This table holds calculated values of the mean nearest-neighbour distance and band gap for 8 crystals that contain magnesium. All calculations used PBEsol and were run in VASP.

| crystal | mean nearest-neighbour distance (Å) | band gap (eV) |
|---|---|---|
| MgSi2SnO6 (C2/c) | 1.742 | 3.1 |
| MgSc2SnO6 (P-6m2) | 2.000 | 1.3 |
| Mg3Cu2O5 (R-3m) | 2.096 | 0.0 |
| MgAg2SiS4 (I-4) | 2.270 | 1.7 |
| MgCu2SeS2 (P3m1) | 2.281 | 0.0 |
| Na2Mg2TeC (Pmm2) | 2.505 | 0.0 |
| Mg2ZnHgSe4 (P4mm) | 2.628 | 0.0 |
| MgZrHf2 (Pmm2) | 3.068 | 0.0 |

As a rule, the mean nearest-neighbour distance tends to be smaller where the band gap is larger. Against the tendency, the mean nearest-neighbour distance of MgAg2SiS4 is larger than that of MgSc2SnO6 (2.270 Å against 2.000 Å), even though MgAg2SiS4 has the larger band gap (1.7 eV against 1.3 eV). The largest mean nearest-neighbour distance belongs to MgZrHf2, at 3.068 Å. The smallest belongs to MgSi2SnO6, at 1.742 Å.

Keep in mind that PBEsol usually gives band gaps that are smaller than measured.